## Point defects in crystals that contain caesium and their maximum shift of a host atom, outward shift of the neighbours and gap between filled and empty levels

The table lists 10 point defects in crystals that contain caesium. For each, it gives the maximum shift of a host atom, outward shift of the neighbours and gap between filled and empty levels. All values were calculated with PBE in VASP.

| crystal | crystal structure | defect | max. shift of a host atom (Å) | mean outward shift of neighbours (Å) | gap between filled and empty levels (eV) |
|---|---|---|---|---|---|
| CsAuBr3 | I4/mmm | Au vacancy (4-fold site), cell of 29 atoms | 0.59 | 0.444 | 0.043 |
| CsMnI3 | P6_3/mmc | I vacancy, cell of 29 atoms | 0.41 | 0.397 | 0.000 |
| Cs2MnNiI6 | P-3m1 | I vacancy, cell of 29 atoms | 0.50 | 0.374 | 0.000 |
| CsPbBr3 | I4/mcm | Cs vacancy, cell of 29 atoms | 0.35 | 0.154 | 0.000 |
| Cs2Ni3Se4 | Fmmm | Ni-on-Se antisite, cell of 36 atoms | 0.12 | 0.119 | 0.540 |
| Cs2CdHgF6 | Fm-3m | F vacancy, cell of 29 atoms | 0.33 | -0.021 | 0.000 |
| CsLiSO4 | P6_3 | O vacancy (5-fold site), cell of 27 atoms | 0.29 | -0.148 | 3.810 |
| CsRbICl | P4mm | Cl-on-I antisite, cell of 32 atoms | 0.41 | -0.227 | 3.973 |
| Cs2Te3 | Cmc2_1 | Te vacancy (7-fold site), cell of 29 atoms | 0.47 | -0.301 | 0.478 |
| CsLiH4SO5 | Cm | O vacancy (site 3 of 4), cell of 23 atoms | 0.73 | -0.673 | 4.325 |

- A larger outward shift of the neighbours mostly goes with a smaller gap between filled and empty levels. The link is not strict.
- Not every pair fits. The Au vacancy in CsAuBr3 has the larger outward shift of the neighbours, 0.444 Å compared with 0.154 Å for the Cs vacancy in CsPbBr3. Its gap between filled and empty levels, 0.043 eV, is larger than the 0.000 eV of the Cs vacancy in CsPbBr3.
- The O vacancy in CsLiSO4 and the Te vacancy in Cs2Te3 likewise go against the tendency. The outward shift of the neighbours of the O vacancy in CsLiSO4 is -0.148 Å, and that of the Te vacancy in Cs2Te3 is -0.301 Å. The larger outward shift of the neighbours belongs to the O vacancy in CsLiSO4. Even so, the O vacancy in CsLiSO4 has the larger gap between filled and empty levels. Its value is 3.810 eV, compared with 0.478 eV for the Te vacancy in Cs2Te3.